## Band gap, mean nearest-neighbour distance and density for a set of crystals that contain gallium

For this exercise I calculated the band gap, mean nearest-neighbour distance and density of 18 crystals that contain gallium with SOGGA, running VASP, and collected the results in the table below. Only the mean atomic mass is not a calculated result here. The formula determines it.

| crystal | structure | mean atomic mass (u) | band gap (eV) | mean nearest-neighbour distance (Å) | density (g/cm³) |
|---|---|---|---|---|---|
| Al4GaIr5 | P4/mmm | 113.88 | 0.00 | 2.59 | 14.159 |
| GaInSb2 | P-4m2 | 107.02 | 0.00 | 2.70 | 5.699 |
| Hf3GaN2 | Immm | 105.53 | 0.00 | 2.24 | 12.646 |
| GaSb | zinc blende | 95.74 | 0.16 | 2.63 | 5.645 |
| Ga4BiAs3 | P-43m | 89.08 | 0.00 | 2.50 | 6.047 |
| ZrGa2 | Cmcm | 76.89 | 0.00 | 2.73 | 7.212 |
| AlGaRu2 | Heusler | 74.71 | 0.00 | 2.58 | 9.419 |
| GaAs | wurtzite | 72.32 | 0.56 | 2.44 | 5.352 |
| Al3GaIn2As6 | P3m1 | 69.15 | 0.32 | 2.48 | 4.717 |
| Ga6As5N | P31m | 67.25 | 0.00 | 2.23 | 5.559 |
| Ga4As3P | P-43m | 66.83 | 0.87 | 2.39 | 5.102 |
| Ga2AsN | Cm | 57.09 | 0.46 | 2.08 | 5.934 |
| AlGaNi2 | Heusler | 53.52 | 0.00 | 2.48 | 7.607 |
| Ga3AsN2 | Cmc2_1 | 52.02 | 1.35 | 2.04 | 6.090 |
| Al3GaIn2P6 | P3m1 | 47.18 | 1.14 | 2.39 | 3.599 |
| SrGaSiH | P3m1 | 46.61 | 0.17 | 2.10 | 4.350 |
| GaN | wurtzite | 41.87 | 1.92 | 1.94 | 6.168 |
| Al3GaIn2N6 | P3m1 | 38.70 | 0.71 | 1.93 | 5.289 |

Take the series Al3GaIn2N6 0.71 eV, Al3GaIn2P6 1.14 eV, Al3GaIn2As6 0.32 eV. One element goes down its group step by step, yet the band gap does not change in one direction. On the whole, mean atomic mass falls as band gap rises in this table, though not in every case. Compare GaAs with AlGaNi2: with band gap values of 0.56 eV and 0.00 eV, the band gap of GaAs is larger. Its mean atomic mass, however, is higher, at 72.32 u against 53.52 u.